Calculated mean nearest-neighbour distance and formation energy for crystals of space group Cm

For 10 crystals of space group Cm, mean nearest-neighbour distance and formation energy were calculated with PBEsol in the unnamed plane-wave code. The table sums up what came out. The mean atomic mass in the table is not a calculated result. It follows directly from the formula.

```
crystal	mean nearest-neighbour distance (Å)	mean atomic mass (u)	formation energy (eV/atom)
Si2Ge2SnC	2.22	55.36	0.34
Al2InB3As6	2.19	54.23	0.10
Ga6Sb2As3P	2.56	76.47	-0.01
ZrHf3Si4C8	1.95	52.20	-0.07
Si6SnC3	1.93	32.33	0.40
Si5C7	1.71	18.71	0.40
Ta3CN2	2.22	97.15	-1.01
Nb2O5	1.92	37.97	-2.67
Si5GeSnC	2.17	42.97	0.27
Bi2Sb2Te5S	2.93	133.15	-0.17
```

Bi2Sb2Te5S comes out on top for mean nearest-neighbour distance with 2.93 Å, while Si5C7 sits at the bottom with 1.71 Å. In most cases a higher mean atomic mass goes along with a larger mean nearest-neighbour distance. The trend breaks for ZrHf3Si4C8 and Si5GeSnC. With 52.20 u against 42.97 u, the mean atomic mass of ZrHf3Si4C8 is higher, while its mean nearest-neighbour distance of 1.95 Å is smaller than the 2.17 Å of Si5GeSnC.